**The elastic constant C11 and Young's modulus of crystals of three elements**

The elastic constant C11 and Young's modulus of 15 crystals of three elements are listed below. They were computed with the unnamed plane-wave code, using PBEsol.

| crystal | structure | C11 (GPa) | Young's modulus (GPa) |
|---|---|---|---|
| K4PBr | R-3m | 23 | 15 |
| Cr2CdTe4 | spinel | 78 | 54 |
| In2AsP | P3m1 | 101 | 73 |
| La3Sb2S | P-3m1 | 110 | 90 |
| YAgSi | P-62m | 169 | 153 |
| MgZnO2 | P3m1 | 198 | 117 |
| Ti4Al5Ag | P4/mmm | 207 | 156 |
| ScIn5N6 | P3m1 | 219 | 139 |
| SiGe5N8 | I-4 | 281 | 272 |
| MgZn3O4 | P4/mmm | 297 | 211 |
| MgTiO3 | R3c | 318 | 216 |
| ScGaN2 | P4/mmm | 431 | 348 |
| ZrMoN2 | P312 | 445 | 426 |
| NbAl2W5 | P-4m2 | 507 | 357 |
| TaWC | P3m1 | 544 | 433 |

As a tendency, the elastic constant C11 is higher in crystals whose Young's modulus is higher. This does not hold for every pair. YAgSi and MgZnO2 go against this tendency. The Young's modulus of YAgSi is higher, 153 GPa against 117 GPa. Yet its elastic constant C11 is lower, 169 GPa against 198 GPa. The elastic constant C11 ranges from 23 GPa for K4PBr to 544 GPa for TaWC.